The following 8 crystals that contain yttrium were calculated with r2SCAN in VASP 6.6.1. The table gives their band gaps. All structures had previously been relaxed with PBEsol. The column for mean atomic mass is derived from the formula of each crystal and involves no calculation.

| crystal | structure | mean atomic mass (u) | band gap (eV) |
|---|---|---|---|
| YTaMo4 | F-43m | 109 | 0.00 |
| Y2In | P6_3/mmc | 98 | 0.00 |
| Y2Mg3In3 | P-6m2 | 74 | 0.00 |
| YScInN3 | C2/m | 48 | 1.54 |
| YSc2In2N5 | R-3m | 48 | 1.12 |
| Y6TaNbO14 | C2/m | 47 | 3.43 |
| YSc2Al3N6 | P2/m | 29 | 1.18 |
| YAl4BN6 | P3m1 | 24 | 2.41 |

The mean atomic mass mostly decreases as the band gap increases, with some exceptions. One exception is YScInN3 compared with YSc2Al3N6. Its band gap of 1.54 eV exceeds the 1.18 eV of YSc2Al3N6, while its mean atomic mass of 48 u is higher than the 29 u of YSc2Al3N6. Averaged over the 4 crystals that contain indium, the band gap is 0.67 eV. For the rest of the table the mean is 1.76 eV.